The table covers 14 films with (11-20) faces. For each one it lists the electron affinity, ionisation energy and band gap, as calculated in CP2K with optB88-vdW. The crystal structures were relaxed beforehand with a different method, PBE.

```
crystal             crystal structure             film  electron affinity (eV)  ionisation energy (eV)  band gap (eV)
Cd2TeSe(11-20)                   P3m1            4.5 Å                    3.70                   5.859           2.15
Ge4SnC(11-20)                    P3m1            3.9 Å                    4.39                   4.674           0.29
AlGaIn2N4(11-20)                 P3m1            8.4 Å                    4.86                   5.593           0.73
Ge2SnTeSe2(11-20)                P3m1            4.2 Å                    4.08                   5.112           1.03
AlGa4As5(11-20)                   R3m            6.1 Å                    4.69                   5.089           0.40
Ga2PN(11-20)                     P3m1            7.1 Å                    4.63                   5.596           0.97
Al3Ga2SbAs4(11-20)                R3m            8.2 Å                    4.16                   5.204           1.05
NaYS2(11-20)                     R-3m            4.0 Å                    2.90                   5.920           3.02
Al4GaSbAs4(11-20)                 R3m            8.3 Å                    4.07                   5.171           1.10
HfAlN2F(11-20)                  P-6m2           11.6 Å                    3.75                   4.274           0.52
Al3As2P(11-20)                   P3m1            8.0 Å                    4.37                   5.742           1.37
SiGe3(11-20)                     P3m1  8.0 Å, H-capped                    3.53                   4.975           1.45
AlGaB2N4(11-20)                  P3m1            4.3 Å                    3.76                   5.265           1.50
Cu3AuSO(11-20)                    R3m            9.8 Å                    4.67                   5.468           0.80
```

If we sort the table by band gap, NaYS2(11-20) comes out on top with 3.02 eV and Ge4SnC(11-20) at the bottom with 0.29 eV. A larger electron affinity usually goes with a smaller band gap in this table. This is a tendency, and it has exceptions. A counterexample is Al3As2P(11-20), which has a larger electron affinity than HfAlN2F(11-20) (4.37 eV against 3.75 eV) and still a band gap that is larger (1.37 eV against 0.52 eV). Take Cd2TeSe(11-20) and HfAlN2F(11-20). Their electron affinities are close, 3.70 eV and 3.75 eV, while their band gaps are clearly apart, 2.15 eV and 0.52 eV.